# Films with (001) faces that contain oxygen: surface energy and mean nearest-neighbour distance

The table below lists the surface energy and mean nearest-neighbour distance of 12 films with (001) faces that contain oxygen, all calculated with rigid-ion Morse in LAMMPS.

| crystal | crystal structure | film | surface energy (J/m²) | mean nearest-neighbour distance (Å) |
|---|---|---|---|---|
| CaO(001) | rock salt | 19.4 Å | 0.8 | 2.3871 |
| Ba2SnO4(001) | I4/mmm | 6.6 Å | 0.6 | 2.2960 |
| GdScO3(001) | Pnma | 5.4 Å | 1.4 | 2.1079 |
| MgZn2O3(001) | Immm | 4.5 Å | 2.0 | 2.0524 |
| ZrO2(001) | P4_2/mnm | 9.7 Å | 2.9 | 2.0492 |
| LiFeO2(001) | I4_1/amd | 8.1 Å | 2.2 | 1.9962 |
| ZnSn2O5(001) | Cmcm | 5.1 Å | 2.0 | 1.9362 |
| TiO2(001) | I4_1/amd | 9.7 Å | 1.3 | 1.9197 |
| ZrTiO4(001) | C2/m | 13.0 Å | 1.1 | 1.9188 |
| MgGeO3(001) | C2/m | 22.9 Å | 1.3 | 1.7736 |
| ZrSiO4(001) | I4_1/a | 7.8 Å | 1.7 | 1.7167 |
| MgSiO3(001) | C2/m | 5.5 Å | 1.4 | 1.6603 |

The mean nearest-neighbour distance is largest for CaO(001), at 2.3871 Å, and smallest for MgSiO3(001), at 1.6603 Å. The mean nearest-neighbour distance and the surface energy do not appear to be related in any clear way here.